# Crystals that contain molybdenum: Debye temperature and elastic constant C11

None of the values in this table are measured. The Debye temperature and elastic constant C11 of these 12 crystals that contain molybdenum come from SevenNet-l3i5 calculations carried out in SevenNet 0.13.0. Unlike the other columns, the mean atomic mass needs no calculation, since the formula alone fixes it.

\begin{tabular}{lrrr}
\hline
crystal & elastic Debye temperature (K) & C11 (GPa) & mean atomic mass (u) \\
\hline
ZrMoSe8 (P422) & 199.7 & 58.5 & 81.89 \\
HfMoN2 (P-3m1) & 443.2 & 441.2 & 75.61 \\
RuMoSi (half-Heusler) & 227.1 & 218.8 & 75.03 \\
VMoC (P3m1) & 458.1 & 301.2 & 52.97 \\
ZrNb2Co7Mo3 (R3m) & 378.4 & 318.9 & 75.19 \\
ReMoO6 (P4/mmm) & 601.1 & 574.1 & 47.27 \\
TiMo2C3 (P-6m2) & 629.8 & 502.0 & 45.97 \\
Mo2GeC (P-6m2) & 391.1 & 288.5 & 69.14 \\
TaMoC2 (P-3m1) & 493.9 & 383.4 & 75.23 \\
TaMoN (P3m1) & 340.7 & 354.2 & 96.97 \\
TiCo4Mo (F-43m) & 475.8 & 339.8 & 63.26 \\
NbVMo (I4mm) & 249.0 & 234.5 & 79.93 \\
\hline
\end{tabular}

The highest Debye temperature in the table belongs to TiMo2C3, at 629.8 K, and the lowest to ZrMoSe8, at 199.7 K. A higher elastic constant C11 usually goes with a higher Debye temperature in this table. This is a tendency, and it has exceptions.

TaMoN and VMoC run against this: TaMoN has the higher elastic constant C11 (354.2 GPa against 301.2 GPa), yet its Debye temperature is lower (340.7 K against 458.1 K). Averaged over the 4 crystals that contain carbon, the Debye temperature is 493.2 K, compared with 364.4 K for the remaining ones.